## The electron affinity, ionisation energy and band gap of films with (10-10) faces from calculation

The table that follows gives calculated values of electron affinity, ionisation energy and band gap for 14 films with (10-10) faces. All calculations were run in GPAW with PBE0@PBE. For the structures themselves, a prior relaxation with PBEsol was used.

```json
[
  {"crystal": "BaCl2(10-10)", "crystal structure": "P-62m", "film": "6.9 Å", "electron affinity (eV)": 1.46, "ionisation energy (eV)": 8.937, "band gap (eV)": 7.47},
  {"crystal": "BeO(10-10)", "crystal structure": "wurtzite", "film": "7.0 Å", "electron affinity (eV)": 0.81, "ionisation energy (eV)": 8.783, "band gap (eV)": 7.97},
  {"crystal": "Ca2PbF6(10-10)", "crystal structure": "P-3m1", "film": "13.7 Å", "electron affinity (eV)": 1.20, "ionisation energy (eV)": 7.984, "band gap (eV)": 6.79},
  {"crystal": "MgS(10-10)", "crystal structure": "P6_3mc", "film": "6.9 Å", "electron affinity (eV)": 2.52, "ionisation energy (eV)": 7.325, "band gap (eV)": 4.81},
  {"crystal": "ZnS(10-10)", "crystal structure": "wurtzite", "film": "13.1 Å", "electron affinity (eV)": 2.94, "ionisation energy (eV)": 7.177, "band gap (eV)": 4.23},
  {"crystal": "MgZnO2(10-10)", "crystal structure": "R-3m", "film": "3.5 Å", "electron affinity (eV)": 3.32, "ionisation energy (eV)": 7.166, "band gap (eV)": 3.85},
  {"crystal": "AlN(10-10)", "crystal structure": "wurtzite", "film": "13.5 Å", "electron affinity (eV)": 2.25, "ionisation energy (eV)": 6.995, "band gap (eV)": 4.74},
  {"crystal": "CdSe(10-10)", "crystal structure": "–", "film": "15 Å, Se at the surface", "electron affinity (eV)": 4.13, "ionisation energy (eV)": 6.600, "band gap (eV)": 2.47},
  {"crystal": "AlP(10-10)", "crystal structure": "wurtzite", "film": "16.7 Å", "electron affinity (eV)": 3.30, "ionisation energy (eV)": 6.513, "band gap (eV)": 3.21},
  {"crystal": "GaP(10-10)", "crystal structure": "wurtzite", "film": "6.6 Å", "electron affinity (eV)": 3.21, "ionisation energy (eV)": 6.080, "band gap (eV)": 2.87},
  {"crystal": "Mg6Te5Se(10-10)", "crystal structure": "P-3m1", "film": "3.6 Å", "electron affinity (eV)": 3.39, "ionisation energy (eV)": 5.343, "band gap (eV)": 1.95},
  {"crystal": "Pb3Te2Se(10-10)", "crystal structure": "P-3m1", "film": "15.5 Å", "electron affinity (eV)": 3.59, "ionisation energy (eV)": 5.144, "band gap (eV)": 1.55},
  {"crystal": "CdPbS2(10-10)", "crystal structure": "R-3m", "film": "3.5 Å", "electron affinity (eV)": 3.13, "ionisation energy (eV)": 5.111, "band gap (eV)": 1.98},
  {"crystal": "NaS(10-10)", "crystal structure": "P-62m", "film": "4.4 Å", "electron affinity (eV)": 1.44, "ionisation energy (eV)": 4.461, "band gap (eV)": 3.02}
]
```

Broadly speaking, ionisation energy and band gap move together: the crystals whose ionisation energy is higher mostly show a larger band gap. Counter to this trend, the ionisation energy of Mg6Te5Se(10-10) (5.343 eV) is higher than that of NaS(10-10) (4.461 eV), and yet the band gap of Mg6Te5Se(10-10) (1.95 eV) is smaller than that of NaS(10-10) (3.02 eV).